The table holds calculated mean nearest-neighbour distance and elastic constant C13 for 6 crystals of space group R3 that contain oxygen. The method was PBE, and the program was VASP 6.6.1.

```
crystal     mean nearest-neighbour distance (Å)  C13 (GPa)
Ti2GaCuO6                                  1.92      95.83
LuAl2GaO6                                  1.93      95.15
Zn2GeSnO6                                  1.97     109.43
Mg2ZrGeO6                                  1.98      79.10
MgTiGeSnO6                                 2.00      44.38
MgGeSn2O6                                  2.10      75.23
```

Of all the crystals, MgGeSn2O6 has the largest mean nearest-neighbour distance. It is 2.10 Å. At the other end stands Ti2GaCuO6, with 1.92 Å. Crystals with a larger mean nearest-neighbour distance mostly have a lower elastic constant C13. The trend has exceptions. One is Zn2GeSnO6. Its mean nearest-neighbour distance is 1.97 Å, above the 1.92 Å of Ti2GaCuO6. But its elastic constant C13, 109.43 GPa, is higher than the 95.83 GPa of Ti2GaCuO6.